Listed below are 6 sheets that contain sulfur with their mean nearest-neighbour distance, work function and density of states near the Fermi level, all calculated in SIESTA with optB88-vdW.

\begin{tabular}{lrrrr}
\hline
crystal & form & mean nearest-neighbour distance (Å) & work function (eV) & DOS within 0.2 eV of the Fermi level (states/eV per atom) \\
\hline
TaS2 & turned 180°, S over Ta & 2.490 & 6.092 & 0.8 \\
ZrMoS4 & single layer & 2.478 & 6.243 & 0.6 \\
CrCoS2Br2 & single layer & 2.372 & 5.911 & 0.2 \\
VS2 & single layer & 2.371 & 5.730 & 0.8 \\
NiSBr & 2 layers & 2.330 & 5.501 & 0.7 \\
FeS & single layer & 2.188 & 4.898 & 0.5 \\
\hline
\end{tabular}

The largest work function is found for ZrMoS4 and the smallest for FeS, with 6.243 eV and 4.898 eV. The mean nearest-neighbour distance and the work function mostly rise together across the table. TaS2 runs against this: its mean nearest-neighbour distance is larger than that of ZrMoS4 (2.490 Å against 2.478 Å), yet its work function is smaller (6.092 eV against 6.243 eV).